Calculated formation energy, volume per atom, density and minimum direct gap of crystals of space group P-4m2

Calculations with PBEsol in VASP provided the formation energy, volume per atom, density and minimum direct gap of the 9 crystals of space group P-4m2 in the table.

\begin{tabular}{lrrrr}
\hline
crystal & formation energy (eV/atom) & volume per atom (Å³) & density (g/cm³) & minimum direct gap (eV) \\
\hline
TiSi2SnO8 & -2.5008 & 21.487 & 2.259 & 3.603 \\
Zr2HfTiO8 & -3.4088 & 10.681 & 6.954 & 2.317 \\
AlAgS2 & -0.7281 & 20.661 & 3.998 & 1.447 \\
Hf2TiGeO8 & -2.8890 & 10.328 & 8.112 & 1.437 \\
TaAsO4 & -1.9517 & 10.812 & 8.188 & 1.362 \\
ZrHfS4 & -1.3838 & 19.837 & 5.552 & 0.759 \\
AlGa7As8 & -0.3257 & 22.733 & 5.088 & 0.573 \\
ZnSnP2 & -0.1804 & 22.275 & 4.585 & 0.548 \\
In6AsP5 & -0.1975 & 25.852 & 4.918 & 0.377 \\
\hline
\end{tabular}

With some exceptions, the crystals with a higher formation energy are also those with a larger volume per atom. Although the formation energy of ZrHfS4 (-1.3838 eV/atom) is higher than that of TiSi2SnO8 (-2.5008 eV/atom), the volume per atom of ZrHfS4 (19.837 Å³) is smaller than that of TiSi2SnO8 (21.487 Å³).